The lattice parameter a, density of states near the Fermi level and formation energy shown here for 11 crystals of space group I4/mmm that contain carbon come from r2SCAN+rVV10 calculations run in the unnamed plane-wave code.

| crystal | a (Å) | DOS within 0.2 eV of the Fermi level (states/eV per atom) | formation energy (eV/atom) |
|---|---|---|---|
| Hf2TiC3 | 3.22 | 0.123 | −1.0731 |
| Ti2CO2 | 3.84 | 0.087 | −1.3361 |
| Sc2AlC2 | 3.31 | 0.505 | −0.5888 |
| Ti2Se2C | 4.09 | 0.389 | −0.8330 |
| Sn2CS2 | 4.78 | 0.262 | 0.4593 |
| Ti2CS2 | 4.05 | 0.244 | −0.9639 |
| Ti2Te2C | 4.14 | 0.727 | −0.5908 |
| Hf2CS2 | 4.33 | 0.080 | −1.0595 |
| Sc2PC2 | 3.33 | 0.280 | −0.6097 |
| Sc2BC2 | 3.33 | 0.347 | −0.7679 |
| Sc2GaC2 | 3.34 | 0.377 | −0.5510 |

The lattice parameter a ranges from 3.22 Å for Hf2TiC3 up to 4.78 Å for Sn2CS2. There is no clear connection between the lattice parameter a and the formation energy for these crystals. For the 3 crystals that contain sulfur, the mean lattice parameter a comes to 4.39 Å. The remaining crystals average 3.58 Å. The series Sc2BC2 3.33 Å, Sc2AlC2 3.31 Å, Sc2GaC2 3.34 Å swaps one element for the next one down its group, and the lattice parameter a goes up at some steps and down at others.